**Crystals that contain sodium and their calculated elastic constant C13, minimum optical phonon frequency and formation energy**

Listed below are the elastic constant C13, minimum optical phonon frequency and formation energy of 18 crystals that contain sodium, as calculated using SevenNet-0 and the SevenNet code.

| crystal | C13 (GPa) | min. optical phonon at Γ (cm⁻¹) | formation energy (eV/atom) |
|---|---|---|---|
| Na2CdFeAs2 (P-4m2) | 14.8 | 42 | -0.1739 |
| Na2GaBC2 (P-6m2) | 43.4 | -183 | 0.5021 |
| Na2TaNbSe6 (R3) | 28.8 | 33 | -0.7288 |
| NaN3 (R-3m) | 19.9 | 143 | -0.1758 |
| Na2TaNbO6 (R3) | 69.3 | 73 | -2.5662 |
| NaSnO3 (P4mm) | 34.1 | 32 | -1.2197 |
| Na4RuO4 (I4/m) | 37.0 | 85 | -1.2623 |
| Na2TaNbS6 (R3) | 31.3 | 58 | -0.9135 |
| NaAg4Sn2 (R-3m) | 26.8 | 29 | -0.0876 |
| Na5LiF6 (P-3m1) | 31.4 | 64 | -2.7237 |
| NaAgO (P4/mmm) | 27.8 | 135 | -0.7624 |
| KNaNb2O6 (R3) | 52.7 | 64 | -2.4454 |
| Na2Li2SeS (R3m) | 23.6 | 81 | -1.1172 |
| NaCrTe2 (R-3m) | 23.3 | 84 | -0.5759 |
| Na2V3Cl8 (R-3m) | 13.2 | 63 | -1.4385 |
| Na2AgSbO4 (P-6m2) | 17.4 | 18 | -1.0732 |
| NaPF6 (R-3) | 12.9 | 61 | -2.6896 |
| K5NaTe3 (P-62m) | 5.1 | 28 | -0.9365 |

No clear relation between the elastic constant C13 and the formation energy is apparent in these data. The elastic constant C13 is highest for Na2TaNbO6 (69.3 GPa) and lowest for K5NaTe3 (5.1 GPa). A similar elastic constant C13 does not imply a similar formation energy, as Na2TaNbS6 (31.3 GPa, -0.9135 eV/atom) and Na5LiF6 (31.4 GPa, -2.7237 eV/atom) show. In the series Na2TaNbO6 69.3 GPa, Na2TaNbS6 31.3 GPa, Na2TaNbSe6 28.8 GPa, the elastic constant C13 decreases consistently as one element moves down its group.

Imaginary phonon frequencies appear in the table with a negative sign. A structure with at least one such frequency is not stable in the form considered.